Surface energy and mean nearest-neighbour distance of films with (010) faces

This table holds calculated surface energy and mean nearest-neighbour distance for 6 films with (010) faces. The method was PET-MAD-S 1.6, run in UPET 0.3.1.

| crystal | crystal structure | film | surface energy (J/m²) | mean nearest-neighbour distance (Å) |
|---|---|---|---|---|
| TlAgSe(010) | Pnma | 11.5 Å | 0.3 | 2.7594 |
| GaIn3Sb2As2(010) | Cm | 4.4 Å | 0.4 | 2.5639 |
| W2SiGe3(010) | Amm2 | 4.7 Å | 1.7 | 2.5513 |
| AlGa3InAs5(010) | Imm2 | 6.1 Å | 0.7 | 2.4717 |
| NiPtGe2(010) | P2_1/m | 7.2 Å | 1.4 | 2.3639 |
| ThReB4(010) | Cmmm | 14.3 Å | 2.5 | 2.0187 |

- Of all the crystals here, ThReB4(010) has the highest surface energy: 2.5 J/m². At the other end sits TlAgSe(010), with 0.3 J/m².
- Crystals with a larger mean nearest-neighbour distance tend to have a lower surface energy. The rule is not strict.
- Compare W2SiGe3(010) and AlGa3InAs5(010). W2SiGe3(010) has the larger mean nearest-neighbour distance, 2.5513 Å against 2.4717 Å. But its surface energy, 1.7 J/m², is higher than the 0.7 J/m² of AlGa3InAs5(010).
- GaIn3Sb2As2(010) has a mean nearest-neighbour distance of 2.5639 Å, and W2SiGe3(010) one of 2.5513 Å. That is nearly the same. Yet the surface energy is 0.4 J/m² for GaIn3Sb2As2(010) and 1.7 J/m² for W2SiGe3(010).